The density, formation energy and lattice parameter a shown for these 10 crystals of space group P-43m that contain tellurium are calculated values, obtained with PET-MAD-S 1.6 in UPET 0.3.1.

```
crystal   density (g/cm³)  formation energy (eV/atom)  a (Å)
ZnCd3Te4             5.67                     -0.5801   6.44
Zn4Te3Se             5.56                     -0.6498   6.00
Y4P2Te3              4.08                     -1.0554   6.88
Cd4Te3Se             5.63                     -0.6185   6.45
Y4As2Te3             4.36                     -1.0917   6.97
Mg4Te3Se             3.66                     -1.1681   6.33
Y4Sb2Te3             4.52                     -0.9940   7.12
Hg4Te3Se             7.69                     -0.2170   6.49
Zn3CdTe4             5.65                     -0.5816   6.22
Zn4TeSe3             5.39                     -0.7868   5.78
```

Set against each other, the formation energies and lattice parameters a of these crystals scatter without a clear pattern. Those that contain yttrium, 3 in all, reach a mean lattice parameter a of 6.99 Å, while the remaining crystals average 6.24 Å.